### Calculated band gap, lattice parameter c and mean nearest-neighbour distance of crystals of space group Cmc2_1 that contain nitrogen

I've put the band gap, lattice parameter c and mean nearest-neighbour distance of 6 crystals of space group Cmc2_1 that contain nitrogen into the table below. The figures come from r2SCAN+D3(BJ) calculations run in the unnamed code.

\begin{tabular}{lrrr}
\hline
crystal & band gap (eV) & c (Å) & mean nearest-neighbour distance (Å) \\
\hline
PNF2 & 6.590 & 4.92 & 1.55 \\
AsNF2 & 3.824 & 5.07 & 1.70 \\
Ge2N2O & 3.455 & 5.11 & 1.78 \\
AlGa2N3 & 3.263 & 5.11 & 1.90 \\
Al2InN3 & 2.803 & 5.18 & 1.93 \\
Ga2InN3 & 1.438 & 5.32 & 1.98 \\
\hline
\end{tabular}

The lattice parameter c is largest for Ga2InN3, at 5.32 Å, and smallest for PNF2, at 4.92 Å. The table suggests that the lattice parameter c tends to be smaller in crystals whose band gap is larger, at least as a rule.